Results for the density and density of states near the Fermi level of crystals of two elements

Using VASP 6.6.1 and r2SCAN, we determined the density and density of states near the Fermi level of 13 crystals of two elements. The table summarizes these results.

```
crystal    structure  density (g/cm³)  DOS within 0.2 eV of the Fermi level (states/eV per atom)
WMo        CsCl type             14.8                                                      0.469
Al3Cu4        I4/mmm              6.2                                                      0.184
NiMo2          P-3m1              9.8                                                      1.068
ZnIn5            R32              7.2                                                      0.433
TiNi2    cubic Laves              7.5                                                      1.192
AlSb           I-4m2              5.3                                                      0.361
TiMo7           P2/m              9.5                                                      0.513
PtSi4           Ccce              6.7                                                      0.078
ThFe2    cubic Laves             10.9                                                      1.155
CuSn            R-3m              8.1                                                      0.346
ZrAg            R-3m              8.3                                                      0.994
NiSi            Pmmn              6.4                                                      0.257
GeSn            Amm2              6.8                                                      0.362
```

The density of states near the Fermi level tended to rise with the density. The tendency did not hold for WMo compared with TiNi2: with a higher density (14.8 g/cm³ against 7.5 g/cm³), WMo had a lower density of states near the Fermi level, 0.469 states/eV per atom against 1.192 states/eV per atom. The highest density in the table was found for WMo, at 14.8 g/cm³, and the lowest for AlSb, at 5.3 g/cm³.